This report covers 15 crystals of space group I-4. Their band gaps were obtained from WC calculations carried out with FLEUR MaX-R8.1. We did not relax the structures with the same method. They had been relaxed with PBEsol before these calculations. The mean atomic mass in the table is not a result of the calculations but follows directly from the formula.

```
crystal	band gap (eV)	mean atomic mass (u)
AlGaHgS4	1.76	60.79
GaTlCu2S4	0.00	66.18
AlGaIn2N4	0.94	47.80
Al2HgS4	2.12	54.68
HfTiS4	1.62	59.10
Ga2HgSe4	0.89	93.70
MgCd2HgTe4	0.65	120.01
ZrHf2TiO8	3.40	52.01
AlInAg2Te4	0.54	108.49
BaSrHfTiO6	2.59	54.73
AlGa4As5	0.59	68.05
Ga4Ge2SeS	0.37	66.90
TiSnS4	0.88	49.14
Al2CdS4	2.80	42.09
Li2LuYF8	7.53	35.81
```

Most crystals with a larger band gap show a lower mean atomic mass, but this holds as a tendency rather than a rule. An example that breaks the trend is AlGaHgS4, which has a larger band gap than TiSnS4 (1.76 eV and 0.88 eV) but a mean atomic mass that is higher (60.79 u and 49.14 u). The mean band gap is 0.76 eV among the 6 crystals that contain gallium and 2.46 eV among the rest.